The table lists 12 crystals of space group Cm. For each one it gives the longitudinal speed of sound and bulk modulus. All values were calculated with PET-MAD-S 1.6 in UPET.

```
crystal,longitudinal speed of sound (km/s),bulk modulus (GPa)
Ga2B3N5,10.4,288.8
Si2Ge3C7,7.2,126.1
Y2ScAlGaN5,6.8,171.7
AlGa4P4N,6.4,90.8
W3Si5Ge,6.4,197.1
TaNbAsP,5.6,163.0
Zn4CdSeS4,4.8,68.6
Ba2Sn2N3F3,4.7,76.0
Li4GeCS6,4.5,27.5
AlGa3Sb3P,4.5,54.3
Ge3Sn5C2,4.1,65.0
Zn3Te2S,4.1,54.0
```

As a rule, a higher longitudinal speed of sound comes with a higher bulk modulus. There may be exceptions. Compare Si2Ge3C7 (longitudinal speed of sound 7.2 km/s, bulk modulus 126.1 GPa) with W3Si5Ge (longitudinal speed of sound 6.4 km/s, bulk modulus 197.1 GPa). Si2Ge3C7 has the higher longitudinal speed of sound, yet the lower bulk modulus. Li4GeCS6 has the lowest bulk modulus of all entries. Ga2B3N5 has the highest bulk modulus. Group the crystals by whether they contain sulfur. The 3 that do have a mean bulk modulus of 50.0 GPa. Those that do not have a mean of 137.0 GPa.